Given below are mean nearest-neighbour distance, minimum direct gap and density of 12 crystals of three elements, as calculated with PBEsol using VASP 6.6.1. The mean atomic mass is not a calculated result. It follows from the formula.

```
crystal              mean nearest-neighbour distance (Å)  minimum direct gap (eV)  density (g/cm³)  mean atomic mass (u)
La4Se3O4 (Amm2)                                    2.458                    1.183            6.337                 77.87
Sc3C2F (P-3m1)                                     2.264                    0.335            3.818                 29.65
MgZn2Te3 (Imm2)                                    2.654                    1.508            5.007                 89.64
Na3PSe4 (I-43m)                                    2.504                    0.976            3.644                 51.98
Mg3Te2Se (Immm)                                    2.817                    0.455            4.714                 67.85
Zn2CdO3 (Cmc2_1)                                   2.008                    0.192            6.131                 48.53
B2PN (Cm)                                          1.672                    1.014            3.225                 16.65
YAgSe2 (P2_12_12_1)                                2.701                    1.020            6.209                 88.68
In2BrN (R3m)                                       2.509                    0.544            5.714                 80.89
PbHCl (P4/nmm)                                     2.603                    2.152            7.282                 81.22
ZrGeO4 (Cmmm)                                      1.942                    1.345            5.664                 37.98
Ga5InAs6 (Cm)                                      2.461                    0.177            5.359                 76.08
```

The largest mean nearest-neighbour distance is found for Mg3Te2Se (2.817 Å), the smallest for B2PN (1.672 Å). Where the mean nearest-neighbour distance is larger, the mean atomic mass is usually higher as well.

The trend is not followed by Mg3Te2Se and In2BrN. The mean nearest-neighbour distance of Mg3Te2Se is larger (2.817 Å, against 2.509 Å for In2BrN), while the mean atomic mass of Mg3Te2Se, at 67.85 u, is lower than the 80.89 u of In2BrN. The tendency is also broken by Na3PSe4 and La4Se3O4. The mean nearest-neighbour distance of Na3PSe4 is larger than that of La4Se3O4 (2.504 Å compared with 2.458 Å), yet Na3PSe4 shows a lower mean atomic mass (51.98 u compared with 77.87 u).